Elastic constant C44, maximum zone-centre phonon frequency without LO shift and Young's modulus of crystals that contain titanium

We have now calculated the elastic constant C44, maximum zone-centre phonon frequency without LO shift and Young's modulus for 11 crystals that contain titanium, using PBEsol in the unnamed plane-wave code, and the results are collected in the table.

```
crystal,structure,C44 (GPa),"max. phonon at Γ, no LO shift (cm⁻¹)",Young's modulus (GPa)
HfTi2NbN4,P-6m2,114.58,688.85,411
MgTiN2,P3m1,1.77,688.84,93
Ti3NbCN3,P4mm,163.52,674.48,485
TiAlO3,R3c,87.13,654.23,237
Ti3Ta3SiGe2,P-62m,116.43,496.96,239
TiCu4Ag,F-43m,79.08,366.56,185
TiVGe,P-62m,82.02,364.89,174
Ti3Co4Pt,R-3m,58.87,324.70,183
TiMo3,Pm-3n,40.73,288.46,191
HfTiGe2,P4/mmm,14.46,262.18,109
TiCuAg2,P3m1,31.59,244.55,86
```

The Young's modulus is highest for Ti3NbCN3 and lowest for TiCuAg2, with values of 485 GPa and 86 GPa. As a rough rule here, the higher the elastic constant C44, the higher the Young's modulus. Compare TiVGe with TiMo3. The elastic constant C44 is higher for TiVGe (82.02 GPa against 40.73 GPa), but the Young's modulus of TiVGe is lower (174 GPa against 191 GPa).